Crystals of three elements and their elastic constant C44, volume per atom, elastic constant C12 and elastic constant C33

We consider 13 crystals of three elements. Their elastic constant C44, volume per atom, elastic constant C12 and elastic constant C33 were calculated with UPET 0.3.1 at the PET-OMat-S level and are listed below.

```
crystal    structure  C44 (GPa)  volume per atom (Å³)  C12 (GPa)  C33 (GPa)
HfTa2N3        P-3m1      162.3                  11.1      209.2     333.60
Co3Ni2W2        I4mm      117.9                  12.4      113.2     270.21
Fe2Co3Cu3      P-4m2      109.6                  11.4      134.8     214.00
CoNiPd          I4mm      109.5                  12.4       85.1     234.89
ZrTiC2        P6_3mc       89.0                  14.4      189.2     187.47
AlCo2Pt       I4/mmm       88.8                  12.8      183.4     165.65
TaNb2C3        P-6m2       49.9                  11.7      176.1     588.90
Li3NbO4        I-42m       45.3                  11.8       44.9      87.57
Ga2SiSe        I-42d       43.6                  24.0       40.7      89.16
NiRuSi3         I4mm       40.3                  12.7      222.2     270.18
GaAlAs2          R3m       35.5                  23.7       37.5     130.02
NaGaS2         I-42d       23.3                  23.7       26.5      31.01
Na6SeS2       I4/mmm       14.1                  24.7       14.4      46.17
```

The volume per atom is largest for Na6SeS2, at 24.7 Å³, and smallest for HfTa2N3, at 11.1 Å³. On the whole, the crystals with the higher elastic constant C44 are those with the smaller volume per atom. Not every pair follows this pattern. For ZrTiC2 the elastic constant C44 is 89.0 GPa and for Li3NbO4 it is 45.3 GPa, so ZrTiC2 has the higher elastic constant C44, yet the volume per atom of ZrTiC2, 14.4 Å³, is larger than the 11.8 Å³ of Li3NbO4. Averaged over the 3 crystals that contain gallium, the volume per atom is 23.8 Å³. For the remaining crystals the mean is 13.5 Å³.